### Crystals that contain calcium compared by band gaps

For 10 crystals that contain calcium, the band gaps listed here come from calculations with RPBE, carried out in Quantum ESPRESSO. The crystal structures used here had previously been brought to equilibrium with PBEsol. Unlike the other columns, the mean atomic mass needs no calculation of this kind, since it comes straight from the formula.

| crystal | band gap (eV) | mean atomic mass (u) |
|---|---|---|
| Cs2Ca2BrCl5 (Cmmm) | 5.4 | 60 |
| Rb2Ca2BrCl5 (Cmmm) | 5.1 | 51 |
| K2Ca2BrCl5 (Cmmm) | 4.8 | 42 |
| CaHf2PbO6 (P4/mmm) | 3.4 | 70 |
| CaSnO3 (R-3) | 3.3 | 41 |
| BaCaTi2O6 (Imm2) | 2.4 | 37 |
| Ca2ZrTiO6 (P4mm) | 2.4 | 32 |
| CaCd2P2 (P-3m1) | 1.1 | 65 |
| NaCaSb (P4/nmm) | 1.0 | 62 |
| CaAl2Ge2 (P-3m1) | 0.0 | 48 |

Knowing the mean atomic mass of a crystal here says little about its band gap, as the two do not follow each other in any clear way.

With RPBE, calculated band gaps tend to come out smaller than those found in measurements. It is worth keeping in mind that such calculations do not reveal whether every one of these crystals can be synthesised. Some are known only as theoretical structures.